## Computed density and mean nearest-neighbour distance for crystals of space group P6_3/mmc that contain carbon

For 17 crystals of space group P6_3/mmc that contain carbon, we calculated the density and mean nearest-neighbour distance with r2SCAN, using the unnamed code, and the results are collected in the table below. Unlike the other columns, the mean atomic mass comes from the formula rather than from the calculations.

```
crystal	density (g/cm³)	mean atomic mass (u)	mean nearest-neighbour distance (Å)
Zr2AlC	5.3	55	2.486
Zr2MoC	7.4	73	2.463
HfNb2C	9.7	94	2.431
Nb2SbC	8.3	80	2.400
Ta2GaC	13.0	111	2.333
Nb2PC	7.0	57	2.316
TiNb2AlC2	6.0	47	2.282
Ti2GeC	5.6	45	2.275
Nb4SiC3	7.2	54	2.271
Ti2RuC	6.9	52	2.253
Al2GeC	4.4	35	2.242
Ti3GaC2	5.3	40	2.221
TaC	12.3	96	2.132
Nb3Al3C5	5.7	38	2.090
ScAl3C3	3.3	23	2.061
Ti2Al3C4	3.9	25	2.039
InBC	6.2	46	2.038
```

There is a broad tendency for the mean atomic mass to be higher in crystals whose mean nearest-neighbour distance is larger. An exception is TiNb2AlC2: its mean nearest-neighbour distance is larger than that of TaC (2.282 Å against 2.132 Å), yet its mean atomic mass is lower (47 u against 96 u).

With an almost equal mean nearest-neighbour distance, 2.333 Å for Ta2GaC and 2.316 Å for Nb2PC, the two crystals still differ clearly in their mean atomic mass: 111 u against 57 u. Of all the entries, Zr2AlC reaches the largest mean nearest-neighbour distance, 2.486 Å, whereas InBC shows the smallest, 2.038 Å.